# Crystals of space group P4/mmm: Fermi velocities

Listed below are the Fermi velocities of 6 crystals of space group P4/mmm. The numbers come from calculations with PBE as the method and VASP as the code. The structures used here had been relaxed beforehand with a different method, LDA. No calculation enters the mean atomic mass, which follows from the composition given by each formula.

| crystal | mean Fermi velocity (×10⁵ m/s) | mean atomic mass (u) |
|---|---|---|
| MnFe3 | 2.554 | 55.6 |
| TiCu | 4.221 | 55.7 |
| FeCo2Ni | 2.959 | 58.1 |
| Ga2CoRu | 4.000 | 74.9 |
| NbAlRu2 | 4.596 | 80.5 |
| InCuTe2 | 7.269 | 108.4 |

Of all crystals in the table, InCuTe2 has the highest Fermi velocity, at 7.269 ×10⁵ m/s, and MnFe3 the lowest, at 2.554 ×10⁵ m/s. As a rule, where the Fermi velocity is higher, the mean atomic mass is higher too. The Fermi velocity of TiCu is higher than that of FeCo2Ni, 4.221 ×10⁵ m/s compared with 2.959 ×10⁵ m/s, and still its mean atomic mass is lower: 55.7 u for TiCu, 58.1 u for FeCo2Ni.